### Data on crystals of four elements: degree of spin polarisation near the Fermi level and maximum atomic spin moment

The following data cover 10 crystals of four elements. Their degree of spin polarisation near the Fermi level and maximum atomic spin moment were calculated with PBEsol, using SIESTA. The mean atomic mass is not a calculated result but follows from the formula.

```
crystal,structure,degree of spin polarisation (%),max. spin moment of an atom (μB),mean atomic mass (u)
Sr2Mn2ZnPb3,I4mm,23.04,3.5,122
Sr2Mn2ZnBi3,I4mm,24.65,3.6,122
VPb2BiO6,P4/mmm,72.51,0.9,77
Sr2Mn2ZnSb3,I4mm,41.95,3.3,89
La2TiCoO6,Fm-3m,100.00,0.9,48
Lu2TiCoO6,Fm-3m,85.21,0.8,55
Sr2Mn2ZnAs3,I4mm,43.79,2.8,72
ZrRu2PbO6,P4/mmm,38.85,0.4,60
Sr2Mn2ZnSn3,I4mm,32.74,3.2,88
CrMoCN,P3m1,48.21,0.9,43
```

The degree of spin polarisation near the Fermi level ranges from 23.04 % for Sr2Mn2ZnPb3 to 100.00 % for La2TiCoO6. Crystals with a higher mean atomic mass tend to have a lower degree of spin polarisation near the Fermi level. The tendency does not hold for VPb2BiO6 and ZrRu2PbO6. Here the crystal with the higher mean atomic mass, VPb2BiO6 (77 u against 60 u), has the higher degree of spin polarisation near the Fermi level (72.51 % against 38.85 %). Lu2TiCoO6 and CrMoCN likewise break the trend. The mean atomic mass of Lu2TiCoO6 is higher, at 55 u compared with 43 u, whereas its degree of spin polarisation near the Fermi level is higher: 85.21 % against 48.21 % for CrMoCN. The mean degree of spin polarisation near the Fermi level is 74.14 % for the 4 crystals that contain oxygen and 35.73 % for the remainder.